# Electron affinity, band gap and surface energy calculated for films with (100) faces

Using SIESTA with PBE+D3, we computed the electron affinity, band gap and surface energy of 9 films with (100) faces, and the table reports the results.

```
crystal	crystal structure	film	electron affinity (eV)	band gap (eV)	surface energy (J/m²)
NaZnP(100)	P4/nmm	12.0 Å	2.622	0.86	0.9
LaSbO4(100)	Pbcn	8.1 Å	4.314	2.13	1.4
CdSO4(100)	Pmn2_1	13.2 Å	4.806	2.57	0.6
CaHgF4(100)	Cmmm	10.9 Å	5.634	1.99	0.6
SiGeO4(100)	Cmmm	9.2 Å	5.710	1.97	1.6
ZnSnO3(100)	C2/m	19.0 Å	5.612	0.41	1.0
AgP2(100)	P2_1/c	11.3 Å	2.720	1.04	0.7
MgPbO2(100)	P4/nmm	6.4 Å	3.348	1.29	1.0
AlGa4As4P(100)	I-4m2	4.0 Å	3.555	1.63	0.7
```

Although the band gap of CaHgF4(100) (1.99 eV) is close to that of SiGeO4(100) (1.97 eV), their surface energies differ clearly, at 0.6 J/m² and 1.6 J/m². The data give no clear sign that the surface energy depends on the band gap. Averaged over the 5 crystals that contain oxygen, the surface energy is 1.1 J/m². For the remaining crystals, the average is 0.7 J/m².